Electron affinity and surface energy across films with (010) faces

What we had here were 17 films with (010) faces, and for each of them we calculated the electron affinity and surface energy with PBEsol, using Quantum ESPRESSO.

```
crystal,crystal structure,film,electron affinity (eV),surface energy (J/m²)
NbFeO4(010),Cmmm,6.7 Å,6.006,0.23
SnSiO4(010),Cmmm,16.1 Å,5.709,1.29
Cd2SnO4(010),Pbam,10.0 Å,5.279,0.93
PdSeS(010),P2_12_12_1,8.7 Å,4.718,0.63
TiWAsP(010),Imm2,6.6 Å,4.609,2.38
AlBN2(010),Pmn2_1,20.2 Å,4.602,5.66
MnCd2S3(010),Imm2,18.1 Å,4.452,0.43
Ge4TeSeS2(010),Cm,9.9 Å,4.152,0.35
AlGaInN3(010),Cm,9.8 Å,4.101,1.74
Ge2BiSbTe5(010),Cm,12.1 Å,4.099,0.22
ZnCd3Se3S(010),Cm,6.2 Å,3.989,0.32
Zn2SiO4(010),Pbam,9.4 Å,3.638,0.98
ZrS2(010),P2_1/c,12.7 Å,3.424,1.06
ScInN2(010),Pmmn,4.6 Å,2.869,1.03
Li2TiO3(010),Immm,3.9 Å,2.684,0.56
NaLiAl2O4(010),C2/m,7.1 Å,2.168,1.81
Y2HfGeO7(010),Cm,9.3 Å,2.088,1.23
```

For surface energy, the range ran from 0.22 J/m² for Ge2BiSbTe5(010) up to 5.66 J/m² for AlBN2(010). Here surface energy did not follow electron affinity in either direction in any clear way. The electron affinity alone did not settle the surface energy. TiWAsP(010) at 4.609 eV and AlBN2(010) at 4.602 eV were close in electron affinity, yet their surface energies were 2.38 J/m² and 5.66 J/m².